# Calculated values of maximum atomic spin moment and maximum gap near the Fermi level across point defects in crystals that contain oxygen

For 10 point defects in crystals that contain oxygen, we calculated the maximum atomic spin moment and maximum gap near the Fermi level with WC, using GPAW 26.7.0, and the results are collected in the table below. All structures had previously been relaxed with PBEsol, a different method from the one used for the properties.

```
crystal,crystal structure,defect,max. spin moment of an atom (μB),max. gap near the Fermi level (eV)
Li2VAlO4,Pmmn,"Li-on-V antisite, cell of 32 atoms",1.34,1.8
MgTiO3,–,"As-doped, sheet, cell of 30 atoms",0.29,0.8
ScAl2GaO6,R3,"Sn-doped, cell of 40 atoms",0.25,3.0
NaNO2,Imm2,"Se-doped, cell of 32 atoms",0.24,1.0
Li2ZrTeO6,R3,"Zr-on-Te antisite, cell of 40 atoms",0.20,2.8
AlGaCu2O4,P-3m1,"Ga vacancy, cell of 31 atoms",0.20,1.5
SiGeO4,C222_1,"Bi-doped, cell of 24 atoms",0.17,3.2
InCuO2,P6_3/mmc,"Cu vacancy, cell of 31 atoms",0.13,0.6
GaInO3,R3c,25% Zn,0.10,1.5
MgH2O2,–,"Li-doped, sheet, cell of 35 atoms",0.07,3.3
```

Across these crystals, knowing the maximum atomic spin moment says little about the maximum gap near the Fermi level. The largest maximum gap near the Fermi level in the table belongs to Li-doped MgH2O2 (3.3 eV), and the smallest belongs to the Cu vacancy in InCuO2 (0.6 eV).